**Table of density and volume per atom, crystals of space group P4/mmm**

For 16 crystals of space group P4/mmm, density and volume per atom were computed. The method was r2SCAN, and the program was VASP. The table shows the results. The mean atomic mass is not a calculated result. It follows from the formula.

```
crystal	mean atomic mass (u)	density (g/cm³)	volume per atom (Å³)
Al2PN	24.74	3.321	12.37
CaF2	26.02	3.162	13.67
Mn4Al5Ni	41.34	5.248	13.08
NaTi2BiO6	42.37	6.059	11.61
TiAlCu2	50.49	6.183	13.56
Re3MoO12	52.91	6.551	13.41
BaTi2PbO6	53.63	7.153	12.45
CaMgSe2	55.58	3.917	23.56
Ba3Nb2SnO9	57.37	6.844	13.92
Ba2NbInO6	57.84	6.635	14.47
Hf2AlInO6	59.48	7.501	13.17
Al2RhRu	64.49	8.116	13.19
AlInSe2	74.94	5.432	22.91
CsCu4As3	76.48	6.123	20.74
Sn4Te2SeS	105.13	5.951	29.33
AlInPt6	164.04	17.586	15.49
```

Sn4Te2SeS has the largest volume per atom in the table, 29.33 Å³. The smallest volume per atom belongs to NaTi2BiO6, with 11.61 Å³. Where the volume per atom is larger, the mean atomic mass is mostly higher too. CaF2 does not follow this. Its volume per atom is larger than that of BaTi2PbO6, 13.67 Å³ against 12.45 Å³. Yet its mean atomic mass is lower: 26.02 u against 53.63 u. Split the table by whether the crystals contain selenium. The 3 that do have a mean volume per atom of 25.27 Å³. The others have a mean of 13.93 Å³.

Limitation: the calculations do not establish that each crystal can be made. Some are purely hypothetical.